Minimum direct gap and shear modulus across crystals that contain aluminium

The table below lists minimum direct gap and shear modulus for 8 crystals that contain aluminium. All values were calculated with PBE in SIESTA 5.4.2.

```
crystal            minimum direct gap (eV)  shear modulus (GPa)
NbAlO4 (I4_1/a)                       2.88                 42.8
Ba2NbAlO6 (Fm-3m)                     2.90                 99.8
YScAlN3 (P3m1)                        1.53                117.6
MgZnAl4O8 (F-43m)                     4.38                 94.6
Al2S3 (R-3c)                          2.69                 55.3
Al3AsP2 (P3m1)                        2.36                 44.6
Sc3AlN4 (Cmmm)                        0.30                149.5
Al2GaSb3 (I-4m2)                      0.62                 29.4
```

I see no clear relation between shear modulus and minimum direct gap in this table. The shear modulus ranges from 29.4 GPa for Al2GaSb3 to 149.5 GPa for Sc3AlN4.

Not all of these crystals are known to be makeable. Calculations of this kind cannot settle that. Some exist only on paper.